Crystals of space group Imm2: calculated maximum zone-centre phonon frequency without LO shift and Young's modulus

Calculations were carried out with UPET 0.3.1 at the PET-OMAD-S level for 9 crystals of space group Imm2. The maximum zone-centre phonon frequency without LO shift and Young's modulus obtained are listed below.

\begin{tabular}{lrr}
\hline
crystal & max. phonon at Γ, no LO shift (cm⁻¹) & Young's modulus (GPa) \\
\hline
TaMoC2 & 611.82 & 446 \\
Ta2NbV2C5 & 671.86 & 384 \\
Zr2HfCN2 & 604.99 & 372 \\
SiC & 905.83 & 282 \\
Si8GeC & 569.57 & 143 \\
Al5P4N & 635.95 & 126 \\
ZnCd4Se3S2 & 300.97 & 47 \\
MgZnHgTe3 & 267.64 & 37 \\
SiPb2 & 280.82 & 36 \\
\hline
\end{tabular}

The highest maximum zone-centre phonon frequency without LO shift in the table is found for SiC (905.83 cm⁻¹), and the lowest for MgZnHgTe3 (267.64 cm⁻¹). The maximum zone-centre phonon frequency without LO shift and the Young's modulus are found to rise together in most cases. Not every pair fits. For SiC the maximum zone-centre phonon frequency without LO shift is 905.83 cm⁻¹ and the Young's modulus is 282 GPa. For TaMoC2 they are 611.82 cm⁻¹ and 446 GPa. The Young's modulus of SiC is lower, although its maximum zone-centre phonon frequency without LO shift is higher. When the crystals are divided according to whether they contain carbon, mean maximum zone-centre phonon frequencies without LO shift of 672.81 cm⁻¹ (for the 5 that do) and 371.35 cm⁻¹ (for the others) are found.